The table covers 14 crystals of space group P-6m2. Each row gives the volume per atom and elastic constant C33 as calculated with PBEsol in VASP 6.6.1. Whether every one of these crystals can actually be made is not something these calculations tell you. Some are known only on paper.

| crystal | volume per atom (Å³) | C33 (GPa) |
|---|---|---|
| NaIn2TlC2 | 19.761 | 56.9 |
| BaAlGe | 27.485 | 69.5 |
| KTiPBr2 | 27.709 | 79.3 |
| La2Be3As4 | 23.625 | 102.4 |
| CdAgHCO3 | 11.933 | 129.1 |
| CuAgBi2O4 | 17.627 | 201.1 |
| ZrHf5 | 21.425 | 203.3 |
| Ni3Ge2 | 12.665 | 334.2 |
| TiCo6Mo | 10.986 | 522.3 |
| Al2CuAgO4 | 10.443 | 535.3 |
| ZrHf3N4 | 11.453 | 574.9 |
| Zr2Mo3N5 | 10.710 | 688.0 |
| Ta2W3CN4 | 10.444 | 750.2 |
| WMo2C3 | 10.224 | 922.8 |

There is a tendency for the volume per atom to be smaller where the elastic constant C33 is higher. The trend breaks for KTiPBr2 and NaIn2TlC2. Although KTiPBr2 has the higher elastic constant C33 of the two (79.3 GPa and 56.9 GPa), its volume per atom is larger, at 27.709 Å³ against 19.761 Å³.